## Maximum atomic spin moment, work function and mean nearest-neighbour distance in films that contain vanadium

What follows is a table of 8 films that contain vanadium. For each, the maximum atomic spin moment, work function and mean nearest-neighbour distance come from calculations with PBEsol, carried out in the unnamed code.

| crystal | crystal structure | film | max. spin moment of an atom (μB) | work function (eV) | mean nearest-neighbour distance (Å) |
|---|---|---|---|---|---|
| VAlCo2(110) | Heusler | 6.0 Å | 0.221 | 4.76 | 2.385 |
| VTl2CS(11-20) | P-6m2 | 6.9 Å | 0.823 | 3.51 | 2.358 |
| NbVIr2(101) | – | 9 Å, V at the surface | 0.980 | 4.73 | 2.594 |
| VO2(100) | – | 9 Å, O at the surface | 1.036 | 5.70 | 1.825 |
| V8Au(100) | I4/mmm | 8.9 Å | 1.145 | 3.83 | 2.484 |
| NbVO4(010) | P2_1/c | 7.1 Å | 1.224 | 5.22 | 1.882 |
| HfVSe4(001) | P2_1/c | 11.9 Å | 1.337 | 5.10 | 2.428 |
| CsVBr3(11-20) | P6_3/mmc | 14.9 Å | 2.444 | 3.02 | 2.785 |

On the whole, the work function and the mean nearest-neighbour distance move in opposite directions: where the work function is larger, the mean nearest-neighbour distance is usually smaller. One exception is NbVIr2(101). Its work function of 4.73 eV is larger than the 3.51 eV of VTl2CS(11-20), but its mean nearest-neighbour distance, at 2.594 Å, is larger than that of VTl2CS(11-20), at 2.358 Å. The largest work function belongs to VO2(100) (5.70 eV), while CsVBr3(11-20) has the smallest (3.02 eV).